Calculated work function, surface energy, density of states near the Fermi level and mean nearest-neighbour distance of films that contain silicon

In this table you will find 11 films that contain silicon. I computed their work function, surface energy, density of states near the Fermi level and mean nearest-neighbour distance with PBEsol, running VASP 6.6.1.

| crystal | crystal structure | film | work function (eV) | surface energy (J/m²) | DOS within 0.2 eV of the Fermi level (states/eV per atom) | mean nearest-neighbour distance (Å) |
|---|---|---|---|---|---|---|
| CoNiSi4(101) | P4/mmm | 9.2 Å | 5.071 | 1.523 | 0.224 | 2.2888 |
| NiPtSi2(100) | Pmn2_1 | 10.5 Å | 4.955 | 1.873 | 0.347 | 2.3091 |
| CoRuSi2(100) | P2_1 | 4.6 Å | 4.677 | 2.775 | 0.936 | 2.3104 |
| NiPdSi2(010) | Pmmn | 9.9 Å | 4.824 | 1.566 | 0.367 | 2.3520 |
| NiRuSiGe(100) | P2_1 | 13.9 Å | 4.335 | 2.257 | 0.466 | 2.3602 |
| PdPtSi(100) | C2/m | 13.1 Å | 4.834 | 1.346 | 0.279 | 2.4086 |
| VWSi4(110) | C2/m | 11.7 Å | 5.002 | 2.542 | 0.503 | 2.5186 |
| LaTiSi2(100) | Pmn2_1 | 3.7 Å | 3.091 | 1.337 | 1.017 | 2.5493 |
| Ti2SiGe3(100) | C2 | 8.6 Å | 4.274 | 1.651 | 0.519 | 2.5662 |
| HfTa2Si6(001) | C222 | 13.3 Å | 4.235 | 2.600 | 0.441 | 2.5777 |
| Y2AlSi2Sn(010) | C2/m | 8.3 Å | 3.689 | 1.053 | 0.441 | 2.7233 |

The mean nearest-neighbour distance ranges from 2.2888 Å for CoNiSi4(101) up to 2.7233 Å for Y2AlSi2Sn(010). Where the mean nearest-neighbour distance is larger, the work function is mostly smaller.

Compare VWSi4(110) and CoRuSi2(100). The mean nearest-neighbour distance is 2.5186 Å for VWSi4(110) and 2.3104 Å for CoRuSi2(100), the work function 5.002 eV and 4.677 eV. Here the crystal with the larger mean nearest-neighbour distance has the larger work function, contrary to the trend. LaTiSi2(100) and Ti2SiGe3(100) have nearly the same mean nearest-neighbour distance (2.5493 Å and 2.5662 Å), but their work function differs clearly: 3.091 eV against 4.274 eV.